# Calculated formation energy, volume per atom and density of states near the Fermi level of crystals that contain vanadium

This table gives formation energy, volume per atom and density of states near the Fermi level for 11 crystals that contain vanadium. The values are not measured. They were calculated with r2SCAN+rVV10, using VASP.

| crystal | formation energy (eV/atom) | volume per atom (Å³) | DOS within 0.2 eV of the Fermi level (states/eV per atom) |
|---|---|---|---|
| VAlOs2 (Heusler) | -0.593 | 13.4 | 0.2 |
| V2FeMo (Heusler) | -0.048 | 12.8 | 0.4 |
| V2FeW (Heusler) | 0.024 | 13.0 | 0.4 |
| Ta2VC3 (P-6) | -0.116 | 11.1 | 0.4 |
| V3Ru (Cmcm) | -0.338 | 13.1 | 0.5 |
| Ti3VSi4 (Pmmm) | -0.489 | 13.9 | 0.6 |
| ScV2BrN2 (P-6m2) | -1.142 | 13.0 | 0.7 |
| VMoP2F2 (P-6m2) | -0.771 | 14.0 | 0.7 |
| V3Sb2 (R-3m) | -0.213 | 17.6 | 0.8 |
| VMoP2Cl2 (P-6m2) | -0.215 | 17.2 | 0.8 |
| V2W (I4/mmm) | -0.054 | 14.0 | 1.1 |

Of all crystals in the table, V3Sb2 has the largest volume per atom and Ta2VC3 the smallest. In general, the density of states near the Fermi level is higher where the volume per atom is larger, although there are exceptions. The tendency does not hold for VAlOs2 and ScV2BrN2. For VAlOs2, the volume per atom is 13.4 Å³ and the density of states near the Fermi level is 0.2 states/eV per atom. For ScV2BrN2, they are 13.0 Å³ and 0.7 states/eV per atom. So VAlOs2 has the larger volume per atom but the lower density of states near the Fermi level. Ti3VSi4 and V2W have nearly the same volume per atom (13.9 Å³ and 14.0 Å³), but clearly different densities of states near the Fermi level (0.6 states/eV per atom and 1.1 states/eV per atom). Whether each of these crystals can be made is not something this kind of calculation can tell. Some of them exist only on paper.